**Elemental crystals: Young's modulus, density of states near the Fermi level, elastic constant C44 and bulk modulus**

Below are calculated Young's modulus, density of states near the Fermi level, elastic constant C44 and bulk modulus for 8 elemental crystals. Method: LDA, program: CP2K 2026.2.

| crystal | Young's modulus (GPa) | DOS within 0.2 eV of the Fermi level (states/eV per atom) | C44 (GPa) | bulk modulus (GPa) |
|---|---|---|---|---|
| Fe (bcc) | 284.42 | 0.904 | 133.3 | 244.45 |
| Si (Pm-3m) | 83.10 | 0.415 | 14.9 | 108.98 |
| Co (hcp) | 329.22 | 0.802 | 116.2 | 265.47 |
| Ge (I4_1/amd) | 133.82 | 0.379 | 67.8 | 73.43 |
| Sn (diamond) | 69.32 | 0.029 | 34.7 | 45.67 |
| Ge (Pm-3m) | 75.83 | 0.447 | 14.3 | 80.92 |
| Sn (I4_1/amd) | 64.26 | 0.445 | 26.4 | 58.17 |
| Al (hcp) | 55.25 | 0.396 | 10.1 | 80.11 |

Of all the crystals here, Sn (diamond) has the lowest bulk modulus, 45.67 GPa, and Co the highest, 265.47 GPa. Crystals with a higher density of states near the Fermi level mostly have a higher bulk modulus as well, though not in every case. This does not hold for Sn (I4_1/amd) and Al, though: the density of states near the Fermi level of Sn (I4_1/amd) is higher (0.445 states/eV per atom compared with 0.396 states/eV per atom), yet its bulk modulus is lower than that of Al (58.17 GPa compared with 80.11 GPa).